For 11 crystals that contain iron, the maximum atomic spin moment and density were obtained from LDA calculations carried out in VASP 6.6.1, and the results are compiled below.

| crystal | structure | max. spin moment of an atom (μB) | density (g/cm³) |
|---|---|---|---|
| FeNi3Pt4 | P-4m2 | 2.800 | 16.483 |
| Fe3Au5 | P2/m | 2.734 | 16.085 |
| Fe4CoNiPt2 | R3m | 2.781 | 12.646 |
| Mn3FeCo12 | P4/mmm | 1.950 | 9.861 |
| Fe3Ni5 | P2/m | 2.298 | 9.317 |
| FeCo | P2/c | 2.314 | 9.141 |
| Fe7Co | Im-3m | 2.144 | 8.928 |
| TiFe5Co6 | P2/m | 2.580 | 8.747 |
| VFe | CsCl type | 0.664 | 8.001 |
| MnAlFe2 | Heusler | 1.963 | 7.552 |
| RbVFeO6 | Imma | 1.632 | 4.302 |

A higher density is generally accompanied by a larger maximum atomic spin moment, although the trend is not strict. This tendency is not followed by Mn3FeCo12 and TiFe5Co6. Although the density of Mn3FeCo12 is higher (9.861 g/cm³ against 8.747 g/cm³), its maximum atomic spin moment of 1.950 μB is smaller than the 2.580 μB of TiFe5Co6. Among the crystals listed, FeNi3Pt4 exhibits the highest density, at 16.483 g/cm³, while RbVFeO6 exhibits the lowest, at 4.302 g/cm³.